### Crystals of space group R3m that contain sulfur: band gaps

The following values of band gaps were calculated for 11 crystals of space group R3m that contain sulfur with r2SCAN, using VASP 6.6.1. The calculations used structures previously relaxed with PBE. The mean atomic mass is not a calculated result but follows from the formula.

```
crystal      mean atomic mass (u)  band gap (eV)
MnCdS2                         58           1.02
CdCuS2                         60           0.00
Sn4SeS7                        65           1.25
Zn7Se5S2                       65           1.74
CuGe3Se3S                      69           0.00
MgHgS2                         72           1.06
ZnPbS2                         84           0.93
Zn3Hg2Se2S3                    85           0.30
CdPbS2                         96           1.37
EuTlSeS                       117           0.00
HgPbS2                        118           0.63
```

The mean atomic mass and the band gap show no clear relation in this table. In the series ZnPbS2 0.93 eV, CdPbS2 1.37 eV, HgPbS2 0.63 eV, one element is replaced by the next one down its group, but the band gap neither rises nor falls throughout.